Let us work through a set of 13 crystals of space group P4/mmm. Their elastic constant C33, maximum zone-centre phonon frequency without LO shift and elastic constant C13 were calculated with UPET 0.3.1 at the PET-OMAD-S level and are listed below. The mean atomic mass needs no calculation of the electronic structure. The formula is enough to give it.

| crystal | mean atomic mass (u) | C33 (GPa) | max. phonon at Γ, no LO shift (cm⁻¹) | C13 (GPa) |
|---|---|---|---|---|
| Sc2AlInN4 | 36.0 | 304 | 738.98 | 116.87 |
| LaZnPt2 | 148.6 | 223 | 157.24 | 107.22 |
| InAg6Pb | 121.2 | 103 | 148.24 | 76.94 |
| Sr2ScNbO6 | 40.9 | 293 | 772.73 | 69.55 |
| LaMg4Si3 | 40.0 | 90 | 415.43 | 44.35 |
| Zn2AsH | 51.7 | 180 | 644.89 | 41.86 |
| LaAgPb5 | 183.3 | 57 | 107.71 | 41.80 |
| NaCu4Se3 | 64.3 | 64 | 198.91 | 40.44 |
| LuBi2IO4 | 98.0 | 52 | 490.03 | 34.43 |
| KZn4As3 | 65.7 | 50 | 224.57 | 18.46 |
| Cs2InAuI6 | 133.9 | 43 | 145.64 | 13.55 |
| LiAgSe | 64.6 | 207 | 288.71 | 11.21 |
| Cs2NaInI6 | 116.5 | 16 | 187.17 | 4.10 |

The elastic constant C13 ranges from 4.10 GPa for Cs2NaInI6 up to 116.87 GPa for Sc2AlInN4. In most rows, the elastic constant C13 is higher when the elastic constant C33 is higher. This is a tendency rather than a strict rule. A departure from this is found for LiAgSe and LaAgPb5. Although the elastic constant C33 of LiAgSe is higher (207 GPa versus 57 GPa), its elastic constant C13 is lower (11.21 GPa versus 41.80 GPa). The 3 crystals that contain iodine have a mean elastic constant C13 of 17.36 GPa. For the others, the mean is 56.87 GPa.